## Crystals of space group R3: elastic constant C13 and Poisson's ratio

Listed here are 10 crystals of space group R3 together with their elastic constant C13 and Poisson's ratio. The values were computed with SevenNet-0 in SevenNet. The mean atomic mass in the table is not a result of the calculations. It follows directly from the chemical formula.

```
crystal     mean atomic mass (u)  C13 (GPa)  Poisson's ratio
GaHgSn2O6                  60.37       73.5            0.339
ScAl3O6                    22.19      114.5            0.277
ScGa3O6                    35.01      120.5            0.331
La5YO9                     61.83       78.0            0.384
Sc2RuBiO6                  49.60      105.0            0.368
GaBi3O6                    79.27       52.8            0.395
ScIn3O6                    48.54      109.6            0.338
MgHfCdGeO6                 48.38      111.1            0.298
Ti2GaCuO6                  32.50       97.0            0.357
Y2ScBiO6                   52.77       99.0            0.342
```

In general, the elastic constant C13 is lower where the Poisson's ratio is higher. One departure from this concerns Sc2RuBiO6 and GaHgSn2O6. Although the Poisson's ratio of Sc2RuBiO6 is higher, at 0.368 against 0.339, its elastic constant C13 is higher, at 105.0 GPa against 73.5 GPa.

The Poisson's ratio of GaHgSn2O6 is 0.339 and that of ScIn3O6 is 0.338, almost equal. Their elastic constant C13, however, differs clearly: 73.5 GPa against 109.6 GPa. A mean Poisson's ratio of 0.368 is found for the 3 crystals that contain bismuth, and one of 0.332 for the others. The Poisson's ratio grows at each step of the series ScAl3O6 0.277, ScGa3O6 0.331, ScIn3O6 0.338, in which one element descends its group.